Crystals of two elements: mean nearest-neighbour distance and density

The table below lists the mean nearest-neighbour distance and density of 6 crystals of two elements, calculated with RPBE in GPAW. The mean atomic mass is taken from the formula of each crystal, not from the calculations.

| crystal | mean nearest-neighbour distance (Å) | density (g/cm³) | mean atomic mass (u) |
|---|---|---|---|
| AlSb (rock salt) | 2.90 | 5.1 | 74.4 |
| YF3 (ReO3 type) | 2.20 | 2.8 | 36.5 |
| Si7Ge (Amm2) | 2.39 | 2.6 | 33.7 |
| Cu2O (Pn-3m) | 1.90 | 5.6 | 47.7 |
| ScAs (rock salt) | 2.77 | 4.7 | 59.9 |
| AlH3 (Pnnm) | 1.72 | 1.2 | 7.5 |

At 5.6 g/cm³, the density of Cu2O is the highest listed here. The lowest value, 1.2 g/cm³, is that of AlH3. Taken as a whole, the table shows a tendency for the mean atomic mass to be higher in crystals whose density is higher. For Cu2O (density 5.6 g/cm³, mean atomic mass 47.7 u) and AlSb (density 5.1 g/cm³, mean atomic mass 74.4 u), the tendency fails: the higher density belongs to Cu2O, yet its mean atomic mass is lower. Density is the mean atomic mass divided by the volume per atom. For AlSb the volume per atom is 24.4 Å³, and for Cu2O it is 14.0 Å³. The extra room taken by each atom of AlSb makes it the less dense crystal even though its atoms are heavier. It is common for RPBE to overestimate volumes slightly, which leads to densities that are slightly too low.